Crystals of space group C2/m, band gap on the k-point mesh, formation energy and net spin moment per atom

For 8 crystals of space group C2/m, we calculated the band gap on the k-point mesh, formation energy and net spin moment per atom with PBE+U, using VASP. The results are collected in the following table. A gap below 0.1 eV counts as zero.

```
crystal       gap on the k-point mesh (eV)  formation energy (eV/atom)  net moment per atom (μB)
Li4Cr3NiO8                             0.6                      -2.195                     0.625
K2Ta4Cr2O13                            1.3                      -2.934                     0.381
Ti7Mn2Ag2O19                           0.0                      -2.794                     0.200
FePbPO5                                1.9                      -2.052                     0.000
Mg2Zn2FeO5                             1.6                      -2.177                     0.000
K2CoTe2O6                              3.1                      -1.648                     0.000
CsMnTlO2                               1.8                      -1.467                     0.000
FePbBiO5                               0.6                      -1.398                     0.000
```

In most cases, the crystal with the higher formation energy has the smaller net spin moment per atom. An exception: Li4Cr3NiO8 has a formation energy of -2.195 eV/atom and K2Ta4Cr2O13 one of -2.934 eV/atom, so the formation energy of Li4Cr3NiO8 is higher. Even so, the net spin moment per atom of Li4Cr3NiO8 (0.625 μB) is larger than that of K2Ta4Cr2O13 (0.381 μB). FePbBiO5 has the highest formation energy of all entries (-1.398 eV/atom), while K2Ta4Cr2O13 has the lowest (-2.934 eV/atom).